**Debye temperature, longitudinal speed of sound and minimum optical phonon frequency in crystals of space group Pm**

The table below lists the Debye temperature, longitudinal speed of sound and minimum optical phonon frequency of 9 crystals of space group Pm, all of which I calculated with MACE-MPA-0 in MACE 0.3.16.

<table>
<tr><th>crystal</th><th>elastic Debye temperature (K)</th><th>longitudinal speed of sound (km/s)</th><th>min. optical phonon at Γ (cm⁻¹)</th></tr>
<tr><td>Mg2GaIn2Hg</td><td>112.8</td><td>2.6</td><td>21</td></tr>
<tr><td>Y2Tl2S3O</td><td>191.0</td><td>3.0</td><td>34</td></tr>
<tr><td>Mg3Zn5Se8</td><td>253.5</td><td>4.3</td><td>50</td></tr>
<tr><td>Al4CoNiPt2</td><td>369.0</td><td>5.2</td><td>77</td></tr>
<tr><td>SiGePb2O8</td><td>458.4</td><td>5.8</td><td>76</td></tr>
<tr><td>TiTa2CN2</td><td>427.0</td><td>5.8</td><td>97</td></tr>
<tr><td>Ga5In3N8</td><td>471.1</td><td>5.9</td><td>92</td></tr>
<tr><td>SiGe2SnO8</td><td>717.8</td><td>8.1</td><td>140</td></tr>
<tr><td>Al2B2PN3</td><td>738.3</td><td>9.0</td><td>187</td></tr>
</table>

The longitudinal speed of sound ranges from 2.6 km/s for Mg2GaIn2Hg to 9.0 km/s for Al2B2PN3. Where one crystal has a higher longitudinal speed of sound than another, its Debye temperature is usually higher too. Whether all of these crystals can actually be made is not something such calculations reveal, and some exist only on paper.